### Calculated band gap on the k-point mesh and net spin moment per atom of crystals of space group C2

For 12 crystals of space group C2, band gap on the k-point mesh and net spin moment per atom were computed. The method was PBE+U, and the program was VASP. The table shows the results. Zero stands for any gap under 0.1 eV.

| crystal | gap on the k-point mesh (eV) | net moment per atom (μB) |
|---|---|---|
| Eu2Os3B5 | 0.00 | 1.40 |
| Sr4Mn9O17 | 0.00 | 1.23 |
| Na3GdI6 | 3.18 | 0.70 |
| La8Cr2Ni2O17 | 3.00 | 0.34 |
| Li4Mn3AlO8 | 0.41 | 0.25 |
| Li5CrSi2O8 | 1.59 | 0.19 |
| Li4TiCrO6 | 1.22 | 0.17 |
| LiCo2P2O8 | 0.85 | 0.00 |
| SrCo2Sb2O7 | 1.30 | 0.00 |
| NaCoP2O7 | 1.16 | 0.00 |
| Mn4CrSbO8 | 0.55 | 0.00 |
| Sr6Y2Cr4O15 | 1.56 | 0.00 |

The crystals that contain cobalt number 3. Their net spin moment per atom is 0.00 μB on average, against 0.48 μB for the others. The net spin moment per atom varies without clear relation to the band gap on the k-point mesh.